The data set contains 10 crystals of space group P4/mmm. For each, the mean nearest-neighbour distance, density and maximum atomic spin moment were calculated with PBE, using VASP.

| crystal | mean nearest-neighbour distance (Å) | density (g/cm³) | max. spin moment of an atom (μB) |
|---|---|---|---|
| SmTiSO2 | 2.2337 | 5.7 | 5.43 |
| Ca2Mn2N | 2.3911 | 3.5 | 3.88 |
| MnFePd2 | 2.7019 | 9.3 | 3.75 |
| Mn2NiAu | 2.6134 | 10.5 | 3.72 |
| Sr3Fe2NiO6 | 2.1174 | 5.4 | 3.01 |
| Fe3Pt2 | 2.6234 | 13.6 | 2.99 |
| FeNi2Mo | 2.5381 | 9.1 | 2.66 |
| AlCoNi6 | 2.4860 | 8.2 | 1.83 |
| Sr2TaRuO6 | 2.1340 | 7.0 | 0.81 |
| Lu2Ga8Co | 2.7376 | 8.3 | 0.00 |

- The maximum atomic spin moment ranges from 0.00 μB for Lu2Ga8Co to 5.43 μB for SmTiSO2.
- No systematic connection between the density and the maximum atomic spin moment is apparent in these data.
- Separating the 3 crystals that contain manganese from the others gives mean values of the maximum atomic spin moment of 3.78 μB and 2.39 μB, respectively.

As is usual for PBE, the volumes here are expected to be slightly larger than measured, and the densities slightly lower.